This table collects calculated values for 14 crystals that contain zinc. The properties shown are Debye temperature and Young's modulus, and every value comes from Stillinger-Weber calculations in LAMMPS 22 Jul 2025.

\begin{tabular}{lrrr}
\hline
crystal & structure & elastic Debye temperature (K) & Young's modulus (GPa) \\
\hline
ZnCdHg4Te6 & Cm & 155.19 & 44 \\
ZnCdHg2Te4 & Pmm2 & 163.34 & 45 \\
ZnCdHgTe3 & P3m1 & 174.62 & 48 \\
ZnCd2Te3 & Pm & 196.20 & 53 \\
ZnCd2Hg3Te3Se3 & Cm & 184.39 & 54 \\
ZnS & wurtzite & 289.40 & 61 \\
Zn5CdHg2Se8 & Pm & 237.17 & 70 \\
ZnCdHg2S4 & Amm2 & 243.41 & 72 \\
ZnCd3TeSe3 & Amm2 & 246.41 & 74 \\
Zn6CdHgS8 & P3m1 & 298.05 & 77 \\
Zn2TeSe & P-4m2 & 272.24 & 83 \\
Zn4TeSe2S & I-42m & 297.43 & 88 \\
Zn2Cd2SeS3 & Fmm2 & 316.54 & 90 \\
Zn4TeS3 & Amm2 & 330.11 & 93 \\
\hline
\end{tabular}

The crystal with the highest Debye temperature is Zn4TeS3 (330.11 K), and the one with the lowest Debye temperature is ZnCdHg4Te6 (155.19 K). As a rule, crystals with a higher Debye temperature also have a higher Young's modulus, though the rule does not hold in every case. One exception is given by ZnS and ZnCdHg2S4, with values of Debye temperature of 289.40 K and 243.41 K and values of Young's modulus of 61 GPa and 72 GPa. Here the crystal with the higher Debye temperature, ZnS, has the lower Young's modulus. The 6 crystals that contain sulfur have a mean Debye temperature of 295.82 K, while the rest have a mean of 203.69 K.